Band gaps of crystals that contain aluminium

Here we look at 17 crystals that contain aluminium. Their band gaps were calculated in GPAW with GLLB-SC, and the table below shows the results. All calculations start from structures that were relaxed with r2SCAN in a previous step. The mean atomic mass in the table is not a result of the calculations, since it follows directly from the chemical formula.

```
crystal,structure,band gap (eV),mean atomic mass (u)
Al2BN3,P6_3mc,6.704,18
GaAl3N4,P-43m,5.481,26
AlGaO3,R3c,6.524,29
Al3InN4,P3m1,2.653,31
GaAlP2,P3m1,2.492,40
Al2GaAsP2,Imm2,2.497,43
Al2GaInP4,Amm2,2.319,45
YAlInN3,Imm2,2.746,45
AlIn2N3,Cc,1.639,50
Al3InAs2P2,Pmm2,2.111,51
GaAl3As4,P-43m,1.896,56
AlInAsP,R3m,2.242,62
AlGa2InAs4,Amm2,0.918,73
AlGa2InAs4,Pm,0.697,73
AlGa2In2As5,Cm,0.742,77
AlIn2Sb2As,Imm2,0.445,96
AlIn2Sb3,I-4m2,0.619,104
```

The band gap is largest for Al2BN3, at 6.704 eV, and smallest for AlIn2Sb2As, at 0.445 eV. On the whole, the band gap falls as the mean atomic mass rises: where the mean atomic mass is higher, the band gap is usually smaller. You can see an exception in AlInAsP and AlIn2N3: AlInAsP has the higher mean atomic mass of the two, 62 u compared with 50 u, and still its band gap (2.242 eV) is larger than that of AlIn2N3 (1.639 eV). You will find one more exception when you look at YAlInN3 and GaAlP2: the mean atomic mass of YAlInN3 is higher, 45 u against 40 u, while its band gap is still larger, 2.746 eV compared with 2.492 eV. A mean band gap of 1.557 eV is found for the 11 crystals that contain indium, against 4.266 eV for all the others.